# Calculated transverse speed of sound, elastic constant C44 and volume per atom for crystals that contain gallium

Below are the transverse speed of sound, elastic constant C44 and volume per atom of 10 crystals that contain gallium. The calculations used PET-MAD-S 1.6 as implemented in UPET. No calculation is needed for the mean atomic mass, since the formula determines it.

```
crystal             mean atomic mass (u)  transverse speed of sound (km/s)  C44 (GPa)  volume per atom (Å³)
BaGaGeF (P4/nmm)                      75                             1.835       16.2                  22.3
Ga3As2N (P3m1)                        62                             2.733       42.5                  18.8
Ga2InAg3C3 (P-62m)                    68                             2.662       25.6                  16.1
GaIn2N3 (P3m1)                        57                             3.117       54.2                  14.2
GaAgTeSe (P3m1)                       96                             1.406        6.8                  28.3
AlGa4N5 (R3m)                         38                             4.537       98.7                  11.2
AlGaBi2 (P-4m2)                      129                             1.882       31.0                  32.3
Y6ZnGaC2 (Fm-3m)                      69                             3.376       51.0                  23.0
Y4AlGa3N8 (P-4)                       44                             3.292       81.4                  14.0
Al3GaInP5 (R3m)                       42                             3.655       38.3                  21.5
```

Crystals with a higher mean atomic mass mostly have a lower transverse speed of sound. Y6ZnGaC2 and Ga3As2N run counter to this tendency. The mean atomic mass of Y6ZnGaC2 (69 u) exceeds that of Ga3As2N (62 u), whereas the transverse speed of sound of Y6ZnGaC2 (3.376 km/s) is higher than that of Ga3As2N (2.733 km/s).